**Calculated Debye temperature, density, elastic constant C12 and Young's modulus of crystals that contain magnesium**

The table lists the Debye temperature, density, elastic constant C12 and Young's modulus of 15 crystals that contain magnesium, calculated with PET-OMAD-S in UPET.

| crystal | elastic Debye temperature (K) | density (g/cm³) | C12 (GPa) | Young's modulus (GPa) |
|---|---|---|---|---|
| MgZnSe2 (P3m1) | 236.34 | 4.2 | 43.62 | 48 |
| NaMgBi (P4/nmm) | 179.86 | 5.0 | 9.16 | 35 |
| Mg4TlSb (R-3m) | 265.11 | 4.6 | 25.96 | 64 |
| Mg3ScB8 (P6/mmm) | 1052.21 | 3.0 | 66.71 | 322 |
| MgZnHgTe3 (P3m1) | 158.72 | 5.8 | 30.34 | 36 |
| MgHgS2 (P3m1) | 200.27 | 5.0 | 51.67 | 41 |
| MgCdHgS3 (P3m1) | 203.90 | 5.0 | 48.12 | 42 |
| MgSiN2 (P3m1) | 786.83 | 3.1 | 112.06 | 218 |
| MgZn3HgS5 (R3m) | 278.77 | 4.6 | 47.48 | 65 |
| BaMg2P2 (P-3m1) | 377.12 | 3.4 | 32.05 | 90 |
| Mg3CdTeS3 (P3m1) | 241.25 | 3.3 | 42.15 | 41 |
| BaMg2 (P6_3/mmc) | 187.77 | 3.2 | 13.98 | 27 |
| CaMgO2 (R-3m) | 717.75 | 3.5 | 79.18 | 207 |
| Mg3Sn (Cu3Au type) | 317.85 | 3.7 | 38.52 | 67 |
| MgZnTe2 (R3m) | 194.45 | 4.7 | 29.04 | 41 |

MgZnHgTe3 and Mg3ScB8 mark the two ends of the density range, at 5.8 g/cm³ and 3.0 g/cm³ respectively. Density and Debye temperature are negatively correlated in this set: crystals whose density is higher mostly have a lower Debye temperature. Compared with BaMg2, MgZn3HgS5 combines a higher density (4.6 g/cm³ versus 3.2 g/cm³) with a higher Debye temperature (278.77 K versus 187.77 K), contrary to the tendency stated above. Among the entries, 4 crystals contain mercury. Their mean density is 5.1 g/cm³, against 3.8 g/cm³ for the rest of the table.